Calculated surface energy and mean nearest-neighbour distance of films with (110) faces

Table entries give the surface energy and mean nearest-neighbour distance for 12 films with (110) faces. These values come from SevenNet-0 calculations carried out in SevenNet.

| crystal | crystal structure | film | surface energy (J/m²) | mean nearest-neighbour distance (Å) |
|---|---|---|---|---|
| MgSnAs2(110) | I-42d | 6.5 Å | 0.49 | 2.6118 |
| KCl(110) | rock salt | 15.8 Å | 0.28 | 3.1333 |
| InSb(110) | zinc blende | 9.4 Å | 0.32 | 2.8365 |
| KBiS2(110) | P4/mmm | 8.9 Å | 0.01 | 2.8538 |
| Cs2PtBr6(110) | Fm-3m | 7.5 Å | 0.07 | 2.7869 |
| Mg2Pb(110) | antifluorite | 9.8 Å | 0.46 | 2.9771 |
| LiCl(110) | rock salt | 14.3 Å | 0.32 | 2.4637 |
| SrCu2Sb2(110) | P4/nmm | 4.5 Å | 0.44 | 2.6694 |
| BeNi(110) | CsCl type | 5.5 Å | 2.27 | 2.2269 |
| TiCrN2(110) | P4/mmm | 6.2 Å | 0.91 | 1.9997 |
| NiPt(110) | P4/mmm | 7.6 Å | 2.11 | 2.5823 |
| TaBiO4(110) | I4_1/amd | 7.9 Å | 0.61 | 1.9462 |

- The mean nearest-neighbour distance and the surface energy tend to move in opposite directions.
- The tendency does not hold for Mg2Pb(110) and Cs2PtBr6(110): Mg2Pb(110) has the larger mean nearest-neighbour distance, 2.9771 Å against 2.7869 Å, but a higher surface energy, 0.46 J/m² against 0.07 J/m².
- The surface energy ranges from 0.01 J/m² for KBiS2(110) to 2.27 J/m² for BeNi(110).